We ran vdW-DF3-opt2 in Quantum ESPRESSO 7.5 on 10 crystals of two elements. What came out is the density of states near the Fermi level and Fermi velocity you see in the table. Don't count the mean atomic mass as a result. It comes from the formula alone.

| crystal | structure | DOS within 0.2 eV of the Fermi level (states/eV per atom) | mean atomic mass (u) | mean Fermi velocity (×10⁵ m/s) |
|---|---|---|---|---|
| PtMo | Pmma | 0.75 | 146 | 3.69 |
| Ag3Hg | Cu3Au type | 0.28 | 131 | 12.00 |
| CdTe | rock salt | 0.49 | 120 | 5.59 |
| CuPd | CsCl type | 0.97 | 85 | 3.13 |
| AlPd | CsCl type | 0.32 | 67 | 10.01 |
| TaAl3 | I4/mmm | 0.17 | 65 | 3.23 |
| CdO | rock salt | 0.26 | 64 | 2.29 |
| VGa | Cmcm | 0.59 | 60 | 2.86 |
| MoB | Cmcm | 0.45 | 53 | 5.82 |
| BP | rock salt | 0.38 | 21 | 11.02 |

The density of states near the Fermi level runs from 0.17 states/eV per atom for TaAl3 up to 0.97 states/eV per atom for CuPd. What about the mean atomic mass and the density of states near the Fermi level? In this table I don't see a clear link between them.